Using PBE+U in VASP, effective electron masses were calculated for 6 crystals of three elements, and the table gives the results. Only the formula is needed for the mean atomic mass, so this column is not a calculated result.

```
crystal         structure  mean atomic mass (u)  electron mass (mₑ)
MnCdSe2                Cm                  81.3               0.127
MgMnSe2             P-4m2                  59.3               0.220
GeSnO4              F-43m                  42.6               0.271
ZnGeN2               R-3m                  41.5               0.348
BaTiO3   cubic perovskite                  46.6               0.666
RbNiF3   cubic perovskite                  40.2               2.316
```

Of the crystals in the table, RbNiF3 has the largest effective electron mass, 2.316 mₑ, and MnCdSe2 the smallest effective electron mass, 0.127 mₑ. In most cases, the effective electron mass is smaller where the mean atomic mass is higher. BaTiO3 runs against this: its mean atomic mass is higher than that of GeSnO4 (46.6 u against 42.6 u), yet its effective electron mass, 0.666 mₑ, is larger than the 0.271 mₑ of GeSnO4.